### Crystals of space group P-3m1: lattice parameter a and band gap

We calculated the lattice parameter a and band gap of 6 crystals of space group P-3m1 with WC, using ABINIT, and collected the results in the table below. The mean atomic mass is not a calculated result. It follows directly from the formula.

```
crystal   mean atomic mass (u)   a (Å)  band gap (eV)
MgBe2N2                   14.1  2.9403          4.042
MgBe2P2                   20.9  3.6295          0.621
Ca2MgO3                   25.4  3.2477          3.972
MgZn2O3                   33.8  3.0087          1.953
MgBe2As2                  38.4  3.7670          0.394
Ba2MgO3                   57.8  3.6001          2.023
```

On the whole, the lattice parameter a goes down as the band gap goes up: where the band gap is larger, the lattice parameter a is mostly smaller. One exception is Ca2MgO3 compared with MgZn2O3: Ca2MgO3 has the larger band gap of the two (3.972 eV against 1.953 eV), yet its lattice parameter a is larger (3.2477 Å against 3.0087 Å). Of all the crystals listed, MgBe2As2 has the largest lattice parameter a at 3.7670 Å, while MgBe2N2 has the smallest at 2.9403 Å. For the series MgBe2N2 2.9403 Å, MgBe2P2 3.6295 Å, MgBe2As2 3.7670 Å, replacing the element with the next one down the group raises the lattice parameter a every time.